Crystals of space group P-6m2: calculated density and lattice parameter a

We computed the density and lattice parameter a of 9 crystals of space group P-6m2 with HSE12s in the unnamed plane-wave code. The values are listed below. The mean atomic mass is given for reference. It depends only on the formula and was not computed.

| crystal | density (g/cm³) | mean atomic mass (u) | a (Å) |
|---|---|---|---|
| Ta7NbN8 | 14.7 | 92 | 5.87 |
| TaRuGe | 13.1 | 118 | 4.25 |
| RuMoGe | 10.6 | 90 | 4.20 |
| NbRuGe | 9.8 | 89 | 4.25 |
| TaNb7N8 | 9.4 | 59 | 5.89 |
| VRuGe | 9.2 | 75 | 4.14 |
| TaNi6Si4 | 8.5 | 59 | 6.50 |
| ZrNi6Si4 | 7.1 | 51 | 6.51 |
| TiNi6Si4 | 6.7 | 47 | 6.52 |

Looking down the table, one sees that the density mostly follows the mean atomic mass: crystals with a higher mean atomic mass usually have a higher density. TaRuGe is an exception to this trend: its mean atomic mass is higher than that of Ta7NbN8 (118 u against 92 u), yet its density is lower (13.1 g/cm³ against 14.7 g/cm³). The atoms of TaRuGe are heavier on average, yet it is less dense than Ta7NbN8. They occupy more space (15.04 Å³ against 10.42 Å³ per atom), and density is mean atomic mass over volume per atom. The density increases at each step of the series VRuGe 9.2 g/cm³, NbRuGe 9.8 g/cm³, TaRuGe 13.1 g/cm³, in which one element moves down its group while the rest stays the same. The highest density in the table belongs to Ta7NbN8, with 14.7 g/cm³, and the lowest density to TiNi6Si4, with 6.7 g/cm³.